# Values of defect formation energy and gap between filled and empty levels in sulfur vacancies

For 16 sulfur vacancies, the defect formation energy and gap between filled and empty levels given below were calculated with PBEsol using VASP.

```
crystal	crystal structure	defect	defect formation energy (eV)	gap between filled and empty levels (eV)
CaSO4	P6_222	S vacancy, cell of 35 atoms	9.213	0.604
MgZn2S3	R3m	S vacancy (next to 4 Zn), cell of 23 atoms	3.762	1.660
Zn3HgS4	P3m1	S vacancy (site 6 of 8), cell of 47 atoms	3.701	0.848
Zn2SeS	P3m1	S vacancy (site 2 of 3), cell of 35 atoms	3.632	1.340
Zn2CdHgS4	P3m1	S vacancy (next to 4 Zn), cell of 31 atoms	3.627	1.028
MgCd2S3	P3m1	S vacancy (next to 1 Cd and 3 Mg), cell of 23 atoms	3.534	1.507
Cd4Se3S	P3m1	S vacancy, cell of 31 atoms	2.690	1.102
Pb2SeS	P4/mmm	S vacancy, cell of 31 atoms	2.114	0.000
CdHgS2	P3m1	S vacancy (site 5 of 6), cell of 35 atoms	2.075	0.384
PbSnS2	Pmmm	S vacancy (next to 6 Sn), cell of 23 atoms	2.064	0.000
AlInS3	P6_3/mmc	S vacancy (4-fold site), cell of 29 atoms	1.874	1.001
TiS2	Fd-3m	S vacancy, cell of 23 atoms	1.752	0.000
Ag3AsS3	R3c	S vacancy, cell of 27 atoms	1.420	0.783
Sb2Te2S	–	S vacancy, sheet, cell of 34 atoms	1.354	0.179
Hg2TeS	P6_3mc	S vacancy, cell of 31 atoms	1.184	0.000
PbS2	I4/mcm	S vacancy, cell of 23 atoms	0.601	0.000
```

- Where the defect formation energy is higher, the gap between filled and empty levels is usually larger too.
- Take the S vacancy in CaSO4 and the S vacancy in MgCd2S3. The defect formation energy of the S vacancy in CaSO4 is higher, 9.213 eV against 3.534 eV, but its gap between filled and empty levels, 0.604 eV, is smaller than that of the S vacancy in MgCd2S3, 1.507 eV.
- The mean gap between filled and empty levels is 0.000 eV for the 3 crystals that contain lead and 0.803 eV for all other crystals in the table.
- Although their defect formation energy is almost equal (3.762 eV for the S vacancy in MgZn2S3, 3.701 eV for the S vacancy in Zn3HgS4), the two crystals differ markedly in gap between filled and empty levels, with 1.660 eV and 0.848 eV.

The defects are neutral, and their energies refer to atoms exchanged with the pure elements.